# The degree of spin polarisation near the Fermi level and Fermi velocity of crystals that contain iron

Here we look at 11 crystals that contain iron. For each one, the table gives the degree of spin polarisation near the Fermi level and Fermi velocity as calculated with LDA (VWN) using FLEUR. One detail to keep in mind is that the crystal structures were relaxed with PBE before these calculations were made.

| crystal | structure | degree of spin polarisation (%) | mean Fermi velocity (×10⁵ m/s) |
|---|---|---|---|
| FeNi | CsCl type | 79.10 | 2.5 |
| FePd | R-3m | 68.94 | 3.6 |
| FeCoNi | P3m1 | 63.25 | 2.4 |
| Mn2FeCo | F-43m | 53.06 | 1.7 |
| FeNi | R-3m | 52.95 | 3.3 |
| Fe2CoNi | P4/mmm | 49.80 | 2.9 |
| Fe2CoNi | R3m | 48.26 | 2.1 |
| FeNi | P4/mmm | 39.53 | 4.3 |
| Fe2NiRu | P4/mmm | 24.76 | 1.7 |
| FeRu | CsCl type | 21.48 | 3.6 |
| FePdRh2 | P4mm | 4.31 | 2.7 |

A first guess might be that Fermi velocity and degree of spin polarisation near the Fermi level go together, but in this table they show no clear relation. On average, the Fermi velocity is 2.3 ×10⁵ m/s for the 4 crystals that contain cobalt and 3.1 ×10⁵ m/s for the remaining ones.